# Elastic constant C33, density and elastic constant C44 of crystals that contain strontium, calculated values

The following table reports calculated elastic constant C33, density and elastic constant C44 for 7 crystals that contain strontium. The calculations were made with r2SCAN, and the unnamed code was used throughout.

| crystal | structure | C33 (GPa) | density (g/cm³) | C44 (GPa) |
|---|---|---|---|---|
| Sr3TaGa3Si2O14 | P321 | 201.6 | 5.1 | 55.37 |
| SrMnSeO6 | P312 | 147.9 | 4.7 | 47.71 |
| SrSi2 | R-3m | 140.5 | 3.2 | 42.91 |
| Sr2LiRuO6 | I4/m | 125.1 | 5.3 | 35.29 |
| SrCaF4 | P4/mmm | 150.8 | 3.8 | 31.91 |
| SrCaTe2 | P4/mmm | 86.3 | 4.5 | 18.01 |
| SrNiWAs2 | I-4m2 | 99.2 | 7.9 | 16.66 |

The highest elastic constant C44 in the table belongs to Sr3TaGa3Si2O14 (55.37 GPa). The lowest is that of SrNiWAs2 (16.66 GPa). The elastic constant C33 generally increases with the elastic constant C44. Where the elastic constant C44 is higher, the elastic constant C33 is for the most part higher too. Compare SrSi2 and SrCaF4: the elastic constant C44 is higher for SrSi2 (42.91 GPa against 31.91 GPa), whereas the elastic constant C33 of SrSi2 is lower (140.5 GPa against 150.8 GPa). This does not follow the tendency. Taking separately the 3 crystals that contain oxygen, one obtains a mean elastic constant C44 of 46.12 GPa. The remaining crystals give 27.37 GPa.